Table of density and mean nearest-neighbour distance for crystals that contain silver

The table lists the density and mean nearest-neighbour distance of 10 crystals that contain silver, calculated with r2SCAN0 in the unnamed code.

```
crystal             density (g/cm³)  mean nearest-neighbour distance (Å)
GaAgHg2Te4 (I-42m)            6.962                               2.6954
Zn2GaAgTe4 (I-42m)            5.781                               2.6452
GaAgSe2 (P-4m2)               5.660                               2.4764
Al2GaAg3Se6 (C2)              5.205                               2.4656
AlAgSe2 (P-4m2)               4.975                               2.4647
ZnAg2SnSe3S (Cm)              5.490                               2.4542
ZnCuAgSnS4 (I-4)              4.710                               2.3639
TiZnCuAgS4 (I-4)              4.213                               2.3205
ZnCuAgGeS4 (I-4)              4.548                               2.2911
ZnCuAgSiS4 (I-4)              4.212                               2.2351
```

Across the table, density and mean nearest-neighbour distance largely rise together. The trend does not hold for ZnAg2SnSe3S compared with Al2GaAg3Se6. With a density of 5.490 g/cm³ against 5.205 g/cm³, ZnAg2SnSe3S still has the smaller mean nearest-neighbour distance, 2.4542 Å against 2.4656 Å. The 4 crystals that contain copper have a mean density of 4.421 g/cm³. For the others, the mean is 5.679 g/cm³. GaAgHg2Te4 has the highest density in the table (6.962 g/cm³), and ZnCuAgSiS4 has the lowest density (4.212 g/cm³). Within one group, the density rises with each heavier member of the series ZnCuAgSiS4 4.212 g/cm³, ZnCuAgGeS4 4.548 g/cm³, ZnCuAgSnS4 4.710 g/cm³.